Computed density of states near the Fermi level and work function for a set of films that contain magnesium

This entry collects density of states near the Fermi level and work function for 12 films that contain magnesium. The values come from PBE calculations carried out in GPAW 26.7.0.

```
crystal          crystal structure                     film  DOS within 0.2 eV of the Fermi level (states/eV per atom)  work function (eV)
MgAu(110)                CsCl type                    9.3 Å                                                       0.34               4.109
MgPd(110)                CsCl type                    6.8 Å                                                       0.39               4.082
MgIn5(10-10)                     –  10 Å, In at the surface                                                       0.48               3.937
MgCd3(111)                       –  10 Å, Cd at the surface                                                       0.45               3.926
MgIn(110)                   P4/mmm                   14.0 Å                                                       0.46               3.921
MgRh(110)                CsCl type                    4.4 Å                                                       1.60               3.865
Mg3Cd(0001)               P6_3/mmc                    5.1 Å                                                       0.41               3.794
Mg4CdPb(110)                     –  10 Å, Cd at the surface                                                       0.54               3.775
MgTl2(0001)                      –   7 Å, Tl at the surface                                                       0.45               3.697
MgZr3Hf2(11-20)                  –  10 Å, Mg at the surface                                                       1.09               3.282
Li3Mg2(110)                      –   9 Å, Li at the surface                                                       0.55               3.239
CaMg(11-20)                      –   7 Å, Ca at the surface                                                       0.98               2.625
```

Where the density of states near the Fermi level is higher, the work function is usually smaller, although the relation is not strict. The tendency does not hold for MgIn5(10-10) and Mg3Cd(0001). Although MgIn5(10-10) has a higher density of states near the Fermi level (0.48 states/eV per atom, against 0.41 states/eV per atom for Mg3Cd(0001)), its work function of 3.937 eV is larger than the 3.794 eV of Mg3Cd(0001). The work function ranges from 2.625 eV for CaMg(11-20) to 4.109 eV for MgAu(110).